Calculated minimum direct gaps of crystals of space group Ima2

The following table holds calculated values. It gives the minimum direct gaps for 8 crystals of space group Ima2. The calculations used HSE06@PBE in GPAW 26.7.0. The crystal structures had been relaxed beforehand with a different method, r2SCAN. The column for mean atomic mass needs no calculation. It is taken from the chemical formula.

| crystal | minimum direct gap (eV) | mean atomic mass (u) |
|---|---|---|
| In2TeO | 1.46 | 93.3 |
| CdZnS2 | 2.39 | 60.5 |
| SnSiO4 | 4.36 | 35.1 |
| Sr2In2O5 | 2.29 | 53.9 |
| GeSnN2 | 2.15 | 54.8 |
| HfSiO4 | 6.13 | 45.1 |
| MgSnTeSe | 0.63 | 87.4 |
| SiGeO4 | 6.14 | 27.5 |

The largest minimum direct gap belongs to SiGeO4. The smallest minimum direct gap belongs to MgSnTeSe. The table shows a tendency. The minimum direct gap mostly falls as the mean atomic mass grows. In2TeO and MgSnTeSe go against this tendency. The mean atomic mass of In2TeO is higher, at 93.3 u against 87.4 u. Yet its minimum direct gap is larger, at 1.46 eV against 0.63 eV. The 3 crystals that contain silicon have a mean minimum direct gap of 5.54 eV. The remaining crystals have a mean of 1.78 eV.